Here are 8 crystals that contain oxygen, each with its effective hole mass, minimum direct gap and effective electron mass as calculated using LAK in VASP. The crystal structures had already been relaxed with PBE before these calculations were made.

```
crystal     structure  hole mass (mₑ)  minimum direct gap (eV)  electron mass (mₑ)
Ti2Ge3SnO9     P4/mmm           1.374                    2.570                 0.3
MgSiO3           C2/c           3.485                    5.488                 0.4
HfGeO4         P2_1/c           1.855                    3.249                 0.4
HfGeO4           Pnc2           1.701                    3.902                 0.5
Sc3InO6            Cm           2.721                    4.384                 0.6
LaScO3           P3m1           1.937                    4.203                 1.0
TiSnPb2O6         R3m           0.903                    3.233                 1.1
ScTiTaO6       P4_2nm           2.215                    2.910                 2.3
```

MgSiO3 has the largest minimum direct gap in the table, 5.488 eV, and Ti2Ge3SnO9 the smallest minimum direct gap, 2.570 eV. Where the effective hole mass is larger, the minimum direct gap is usually larger as well.

One pair that breaks the pattern is ScTiTaO6 and HfGeO4 (Pnc2). Although ScTiTaO6 has a larger effective hole mass (2.215 mₑ, compared with 1.701 mₑ for HfGeO4 (Pnc2)), its minimum direct gap is smaller (2.910 eV, compared with 3.902 eV). A mean minimum direct gap of 2.904 eV for the 3 crystals that contain titanium compares with 4.245 eV for all the others.

Whether all of these crystals can be made is a question that calculations of this sort leave open. Some have never existed outside a computer.